We calculated the density and net spin moment per atom for 11 crystals that contain vanadium with PBEsol in Quantum ESPRESSO, and the results are listed below. The mean atomic mass in the table is not a result of the calculations. It follows directly from the chemical formula.

```
crystal,structure,mean atomic mass (u),density (g/cm³),net moment per atom (μB)
VO2,I4/mmm,28,1.99,0.322
KVF3,cubic perovskite,29,3.54,0.600
VS2,Pa-3,38,4.03,0.464
NaV2O4,spinel,27,4.07,0.416
VSi3,Pm-3n,34,4.27,0.313
CsVBr3,P6_3/mmc,85,4.59,0.599
La6TiVO12,P-62m,56,4.71,0.118
VO2,rutile,28,4.79,0.333
VSe,Cmcm,65,6.48,0.000
LaVO3,cubic perovskite,48,6.97,0.117
VCo6Si3Ge3,P6mm,54,7.66,0.059
```

The largest net spin moment per atom belongs to KVF3 (0.600 μB), and the smallest to VSe (0.000 μB). The net spin moment per atom and the density tend to move in opposite directions: where the net spin moment per atom is larger, the density is mostly lower. The trend is not followed by CsVBr3 and VO2 (I4/mmm). The net spin moment per atom of CsVBr3 is larger (0.599 μB, against 0.322 μB for VO2 (I4/mmm)), while the density of CsVBr3, at 4.59 g/cm³, is higher than the 1.99 g/cm³ of VO2 (I4/mmm). VO2 (rutile) and VSi3 are another exception: VO2 (rutile) has the larger net spin moment per atom (0.333 μB against 0.313 μB), yet its density is higher than that of VSi3 (4.79 g/cm³ against 4.27 g/cm³).